Computed volume per atom, density, effective hole mass and minimum direct gap for crystals of space group Cm

Below are 9 crystals of space group Cm. The volume per atom, density, effective hole mass and minimum direct gap shown for them are PBEsol results from the unnamed code.

```json
[
  {"crystal": "ZnCd2HgS4", "volume per atom (Å³)": 21.9, "density (g/cm³)": 5.87, "hole mass (mₑ)": 0.5, "minimum direct gap (eV)": 0.343},
  {"crystal": "AlGaInAs3", "volume per atom (Å³)": 24.4, "density (g/cm³)": 4.95, "hole mass (mₑ)": 0.1, "minimum direct gap (eV)": 0.516},
  {"crystal": "Al5In2Sb4AsP2", "volume per atom (Å³)": 26.7, "density (g/cm³)": 4.38, "hole mass (mₑ)": 0.3, "minimum direct gap (eV)": 0.558},
  {"crystal": "Sc3AlBN5", "volume per atom (Å³)": 10.3, "density (g/cm³)": 3.90, "hole mass (mₑ)": 0.6, "minimum direct gap (eV)": 1.134},
  {"crystal": "Ga5InP6", "volume per atom (Å³)": 20.9, "density (g/cm³)": 4.30, "hole mass (mₑ)": 0.2, "minimum direct gap (eV)": 1.347},
  {"crystal": "YGa2BN4", "volume per atom (Å³)": 11.3, "density (g/cm³)": 5.41, "hole mass (mₑ)": 1.4, "minimum direct gap (eV)": 1.507},
  {"crystal": "AlGa5P6", "volume per atom (Å³)": 20.2, "density (g/cm³)": 3.85, "hole mass (mₑ)": 0.2, "minimum direct gap (eV)": 1.692},
  {"crystal": "NbVO5", "volume per atom (Å³)": 13.0, "density (g/cm³)": 4.09, "hole mass (mₑ)": 2.1, "minimum direct gap (eV)": 1.996},
  {"crystal": "ScGa2B3N6", "volume per atom (Å³)": 8.9, "density (g/cm³)": 4.70, "hole mass (mₑ)": 1.7, "minimum direct gap (eV)": 2.721}
]
```

Al5In2Sb4AsP2 has the largest volume per atom here, 26.7 Å³. ScGa2B3N6 has the smallest, 8.9 Å³. Put the volume per atom next to the minimum direct gap. Where the volume per atom is larger, the minimum direct gap is mostly smaller. Compare AlGa5P6 with Sc3AlBN5. The volume per atom is 20.2 Å³ for AlGa5P6 and 10.3 Å³ for Sc3AlBN5. The minimum direct gap is 1.692 eV for AlGa5P6 and 1.134 eV for Sc3AlBN5. So here the trend breaks, since the minimum direct gap of AlGa5P6 is larger. Al5In2Sb4AsP2 and ZnCd2HgS4 are another case. Compare the volume per atom first: 26.7 Å³ for Al5In2Sb4AsP2 and 21.9 Å³ for ZnCd2HgS4. So Al5In2Sb4AsP2 has the larger volume per atom. Now the minimum direct gap: 0.558 eV for Al5In2Sb4AsP2 and 0.343 eV for ZnCd2HgS4. So the minimum direct gap of Al5In2Sb4AsP2 is larger, which goes against the tendency. 3 of the crystals contain boron. Their average volume per atom comes to 10.2 Å³. The other crystals average 21.2 Å³.

We should keep in mind that not all of these crystals may be makeable. Calculations of this kind cannot show that. Some exist only on paper.